# Crystals of space group I-4m2 compared by bulk modulus and elastic constant C33

For this exercise we calculated the bulk modulus and elastic constant C33 of 18 crystals of space group I-4m2 with MACE-MPA-0, using MACE, and collected the results in the table. No calculation is behind the mean atomic mass. The formula of each crystal determines it.

```
crystal,bulk modulus (GPa),mean atomic mass (u),C33 (GPa)
MnMoB2,280.4,43.1,565
CrMoB2,311.1,42.4,528
LaTaSi2O8,179.1,42.0,414
HfNbSiGeO8,205.0,41.7,392
YScIn2N4,168.8,52.4,304
ErTaO4,167.3,68.7,210
MnNi2Pd,158.2,69.7,207
Cu2AgPt,136.6,107.5,185
MgZn4O5,126.9,36.6,152
Sr2CrMoO8,54.5,37.6,133
Al3AsP2,93.4,36.3,127
AlIn2AsP2,71.7,65.6,100
Si4Pb,63.0,63.9,92
Al4GaSb2As3,65.0,64.6,91
Ga3Sb2P,56.0,80.6,89
GaIn4As4P,56.7,86.0,75
In3SbAs2,47.0,102.7,60
Mg3Hg2Se5,41.2,86.9,51
```

The elastic constant C33 is highest for MnMoB2, at 565 GPa, and lowest for Mg3Hg2Se5, at 51 GPa. Compare the bulk modulus with the elastic constant C33: where one is higher, the other is usually higher too. Al4GaSb2As3 and Sr2CrMoO8 go against this. The bulk modulus is higher for Al4GaSb2As3 (65.0 GPa) than for Sr2CrMoO8 (54.5 GPa), whereas the elastic constant C33 of Al4GaSb2As3, 91 GPa, is lower than that of Sr2CrMoO8, 133 GPa. Averaged over the 3 crystals that contain molybdenum, the elastic constant C33 is 409 GPa. For the remaining crystals the average is 170 GPa.